We calculated volume per atom and density for 12 crystals that contain lead with EAM in LAMMPS, and the results are collected in the table below. The average atomic mass needs no calculation of this kind, since the formula fixes it.

```
crystal	structure	volume per atom (Å³)	density (g/cm³)	mean atomic mass (u)
AuPb4	Ccce	29.799	11.43	205
AgPb3	P6_3/mmc	26.732	11.33	182
AgPb3	I4/mmm	26.766	11.31	182
MgPb3	P-6m2	28.305	9.47	161
MgPb3	Cu3Au type	27.887	9.62	161
AgPb	P4/mmm	23.724	11.03	158
Ag3Pb	Fm-3m	20.265	10.87	133
AlPb	P4/mmm	24.560	7.92	117
AlPb	R-3m	24.815	7.84	117
FeCoAgPb	F-43m	17.112	10.43	107
Mg2Pb	CdI2 type	25.317	5.59	85
Mg5Pb	R32	23.661	3.85	55
```

In most cases a higher mean atomic mass goes along with a larger volume per atom. Ag3Pb and Mg2Pb are a case where it does not hold. Ag3Pb has 133 u for mean atomic mass and Mg2Pb has 85 u, yet the volume per atom of Ag3Pb is smaller, at 20.265 Å³ against 25.317 Å³. Another exception is AgPb3 (P6_3/mmc) compared with MgPb3 (P-6m2). AgPb3 (P6_3/mmc) has the higher mean atomic mass (182 u against 161 u), yet its volume per atom of 26.732 Å³ is smaller than the 28.305 Å³ of MgPb3 (P-6m2). Crystals that contain silver (5 of them) average 22.920 Å³ in volume per atom, compared with 26.335 Å³ for the remainder. For volume per atom, the range runs from 17.112 Å³ for FeCoAgPb up to 29.799 Å³ for AuPb4.